## The mean nearest-neighbour distance and density of crystals of space group I4_1/amd

Using CHGNet 0.3.0 calculations run in the chgnet package, the mean nearest-neighbour distance and density were determined for 13 crystals of space group I4_1/amd. The results are shown below.

| crystal | mean nearest-neighbour distance (Å) | density (g/cm³) |
|---|---|---|
| Fe2PO5 | 1.729 | 3.949 |
| SiO2 | 1.782 | 3.831 |
| Fe2AsO5 | 1.837 | 4.327 |
| LaVO4 | 1.865 | 4.511 |
| ZnCu2O4 | 1.875 | 5.322 |
| Cu2OF2 | 1.924 | 3.616 |
| TiO2 | 1.952 | 3.773 |
| CrB | 1.974 | 6.264 |
| SrCu2O2 | 1.978 | 5.480 |
| LiTiO2 | 2.060 | 4.040 |
| SnO2 | 2.088 | 5.828 |
| LaSi2 | 2.654 | 4.992 |
| TiAl | 2.749 | 3.767 |

Here the density varies without any evident dependence on the mean nearest-neighbour distance. At 2.749 Å, the mean nearest-neighbour distance of TiAl is largest among these crystals, and at 1.729 Å, that of Fe2PO5 is smallest.